Calculations with r2SCAN in VASP 6.6.1 were made for 9 crystals with the Heusler structure that contain cobalt, and the degree of spin polarisation near the Fermi level, maximum atomic spin moment and Fermi velocity obtained from them are listed below. Relaxation of the crystal structures had been carried out earlier, with PBE. Unlike the other columns, the mean atomic mass was not calculated but taken from the chemical formula.

\begin{tabular}{lrrrr}
\hline
crystal & degree of spin polarisation (\%) & mean atomic mass (u) & max. spin moment of an atom (μB) & mean Fermi velocity (×10⁵ m/s) \\
\hline
VCo2Sn & 99.99 & 71.88 & 1.19 & 1.757 \\
CoAg2Sn & 82.44 & 98.35 & 1.84 & 2.055 \\
CoAg2Ru & 71.74 & 93.94 & 2.15 & 3.156 \\
CdFeCo2 & 69.63 & 71.53 & 3.01 & 3.115 \\
Cr2GaCo & 60.32 & 58.16 & 2.81 & 2.354 \\
GaFe2Co & 56.48 & 60.09 & 2.73 & 4.238 \\
TiCo2Mo & 51.53 & 65.42 & 1.65 & 3.449 \\
Cr2CoPb & 18.39 & 92.53 & 3.40 & 3.210 \\
GaCoW2 & 15.54 & 124.08 & 1.79 & 3.813 \\
\hline
\end{tabular}

In most cases, a crystal with a higher Fermi velocity than another had a lower degree of spin polarisation near the Fermi level. This did not hold for CoAg2Ru and Cr2GaCo. The Fermi velocity of CoAg2Ru was higher (3.156 ×10⁵ m/s against 2.354 ×10⁵ m/s), while its degree of spin polarisation near the Fermi level was higher (71.74 % against 60.32 %). The degree of spin polarisation near the Fermi level ranged from 15.54 % for GaCoW2 to 99.99 % for VCo2Sn.